# Calculated ionisation energy and band gap of films that contain boron

For 8 films that contain boron, the ionisation energy and band gap were calculated with r2SCAN+rVV10, using VASP, and are given below. All crystals were taken in structures that had already been relaxed with r2SCAN.

| crystal | crystal structure | film | ionisation energy (eV) | band gap (eV) |
|---|---|---|---|---|
| BN(110) | zinc blende | 15.3 Å | 6.9 | 3.104 |
| AlBN2(11-20) | P3m1 | 10.0 Å | 5.3 | 3.039 |
| TlBS3(010) | P2_1/c | 5.9 Å | 4.9 | 2.471 |
| GaBN2(11-20) | P3m1 | 4.3 Å | 5.4 | 1.858 |
| BP(110) | zinc blende | 9.6 Å | 5.8 | 0.728 |
| AlBSb2(11-20) | R3m | 8.0 Å | 5.0 | 0.575 |
| AlBSbN(11-20) | P3m1 | 5.1 Å | 4.6 | 0.281 |
| InBP2(11-20) | R3m | 5.4 Å | 4.3 | 0.230 |

The band gap tended to follow the ionisation energy. Crystals whose ionisation energy was higher generally showed a larger band gap. The tendency did not hold for BP(110) and AlBN2(11-20). BP(110) had an ionisation energy of 5.8 eV and a band gap of 0.728 eV, while AlBN2(11-20) had 5.3 eV and 3.039 eV, so the higher ionisation energy came with the smaller band gap. The highest ionisation energy in the table, 6.9 eV, was found for BN(110). The lowest, 4.3 eV, was found for InBP2(11-20).